Table of density and effective electron mass, crystals that contain tellurium

Scope: 12 crystals that contain tellurium. Quantities: density and effective electron mass. All were calculated with r2SCAN+D3(BJ) in GPAW.

| crystal | density (g/cm³) | electron mass (mₑ) |
|---|---|---|
| GaTe (C2/m) | 5.411 | 0.24 |
| AlInTe2 (P-6m2) | 4.934 | 0.36 |
| GeBiTe3 (R-3) | 6.532 | 0.12 |
| Ga2TeS2 (I4_1md) | 4.330 | 0.40 |
| GaTe (R3m) | 5.424 | 0.26 |
| CdPbTe2 (R3m) | 6.298 | 0.29 |
| ZnBe2CdTeSe3 (Pmm2) | 5.265 | 0.22 |
| TeCl2 (rutile) | 2.887 | 0.64 |
| TeI2 (rutile) | 4.302 | 0.56 |
| GaIn3Te4 (P3m1) | 5.596 | 0.11 |
| Al7GaTe3Se3S2 (Pm) | 3.719 | 0.58 |
| Zn2Be2TeSe3 (Pmm2) | 5.116 | 0.30 |

The effective electron mass ranges from 0.11 mₑ for GaIn3Te4 to 0.64 mₑ for TeCl2. The trend is negative. Crystals whose density is higher usually show a smaller effective electron mass. An exception: CdPbTe2 has a higher density than ZnBe2CdTeSe3 (6.298 g/cm³, 5.265 g/cm³), but a larger effective electron mass (0.29 mₑ, 0.22 mₑ).